**Crystals that contain nickel: calculated formation energy and volume per atom**

The table below lists the formation energy and volume per atom of 6 crystals that contain nickel, all calculated with PBEsol in Quantum ESPRESSO.

| crystal | formation energy (eV/atom) | volume per atom (Å³) |
|---|---|---|
| NiRuGe4 (R-3m) | -0.154 | 15.9 |
| Al3InNi2 (Fmm2) | -0.335 | 14.8 |
| Fe2Co6Ni6PdPt (I-42m) | -0.014 | 11.1 |
| NiCu5 (C2/m) | 0.004 | 11.1 |
| ZnNiSb (half-Heusler) | -0.229 | 16.7 |
| Co2NiCu (P3m1) | 0.036 | 10.6 |

Of all the crystals listed, ZnNiSb has the largest volume per atom (16.7 Å³) and Co2NiCu the smallest (10.6 Å³). As a rule, though not a strict one, the crystals with a higher formation energy are those with a smaller volume per atom. One exception is NiRuGe4 compared with Al3InNi2. Although the formation energy of NiRuGe4 is higher, at -0.154 eV/atom against -0.335 eV/atom, its volume per atom of 15.9 Å³ is larger than the 14.8 Å³ of Al3InNi2.